Table of band gap and surface energy for films that contain arsenic

The table below lists the band gap and surface energy of 17 films that contain arsenic, all calculated with LDA in Quantum ESPRESSO.

```
crystal            crystal structure    film  band gap (eV)  surface energy (J/m²)
ZrHfAs4(100)                  Pmn2_1   7.3 Å            0.0                   1.54
PdAs2(001)                      C2/c  13.3 Å            0.0                   1.45
Nb2AsP(100)                     Imm2  10.0 Å            0.0                   2.81
SrPtAs(11-20)               P6_3/mmc   8.4 Å            0.0                   1.14
InPd2As(100)                  Pmn2_1   3.5 Å            0.0                   1.10
NbAs2(100)                      C2/m   8.1 Å            0.0                   1.73
SbAs(11-20)                      R3m   6.1 Å            0.2                   0.63
Ga2In2As3P(11-20)                R3m   6.1 Å            0.3                   0.72
In3As2P(100)                      C2   6.3 Å            0.3                   0.74
Ga3SbAsP(100)                   Imm2  10.1 Å            0.4                   0.76
BaZn2As2(010)                   Pnma   4.2 Å            0.9                   0.76
AlGaSbAs(11-20)                  R3m   4.1 Å            1.4                   0.61
In3As2N(11-20)                  P3m1   4.0 Å            1.4                   0.40
GaInAsP(11-20)                   R3m   4.0 Å            1.6                   0.57
GaInAsN(11-20)                   R3m   3.7 Å            1.7                   0.66
Ga3As2N(11-20)                  P3m1   3.7 Å            2.1                   0.35
LiAsO3(11-20)                    R-3   7.2 Å            2.7                   1.29
```

- The surface energy ranges from 0.35 J/m² for Ga3As2N(11-20) to 2.81 J/m² for Nb2AsP(100).
- As a rule, though not without exceptions, the crystals whose band gap is larger are those whose surface energy is lower.
- A case that does not fit is that of LiAsO3(11-20) and SbAs(11-20). The band gap is 2.7 eV for LiAsO3(11-20) and 0.2 eV for SbAs(11-20), and the surface energy is 1.29 J/m² and 0.63 J/m², so the crystal with the larger band gap here has the higher surface energy.
- Averaged over the 3 crystals that contain nitrogen, the surface energy is 0.47 J/m². For the remaining crystals the mean is 1.13 J/m².